Calculated minimum optical phonon frequency and volume per atom of crystals of three elements

For 11 crystals of three elements we have calculated the minimum optical phonon frequency and volume per atom with PBEsol, using the unnamed plane-wave code, and the results are collected in the following table. Unlike the other columns, the mean atomic mass is not calculated but follows from the formula alone.

```
crystal          structure  mean atomic mass (u)  min. optical phonon at Γ (cm⁻¹)  volume per atom (Å³)
CrSbO3                 R3c                 44.35                               84                 11.74
Na2NiO2               Immm                 27.33                              139                 12.14
AlNiRu2              F-43m                 71.95                              118                 12.82
Ru4Si3Sn                R3                 75.91                              136                 13.97
Ta2Si3Ge              P4mm                 86.46                              130                 14.76
CsCaF3    cubic perovskite                 46.00                               85                 18.14
Ba4MgO5               I4/m                 65.36                             -224                 18.31
SrZn3Ga               I4mm                 70.70                               63                 19.57
ScTlSe2               R-3m                101.82                               49                 24.95
Al4Sb3As             P-43m                 68.52                               65                 27.50
Sr2ZnPt                R3m                108.93                               76                 31.98
```

The highest minimum optical phonon frequency in the table belongs to Na2NiO2 (139 cm⁻¹), the lowest to Ba4MgO5 (-224 cm⁻¹). On the whole, the volume per atom is smaller where the minimum optical phonon frequency is higher. This is a tendency, not a strict law.

One departure from the rule is found in Sr2ZnPt, whose minimum optical phonon frequency of 76 cm⁻¹ is higher than the -224 cm⁻¹ of Ba4MgO5, while its volume per atom of 31.98 Å³ is larger than the 18.31 Å³ of Ba4MgO5. Among the 3 crystals that contain oxygen, the mean minimum optical phonon frequency is 0 cm⁻¹. The remaining crystals have a mean of 90 cm⁻¹.

Where a frequency in the table carries a minus sign, the frequency is in fact imaginary. This indicates that the crystal is not stable in the structure used for the calculation.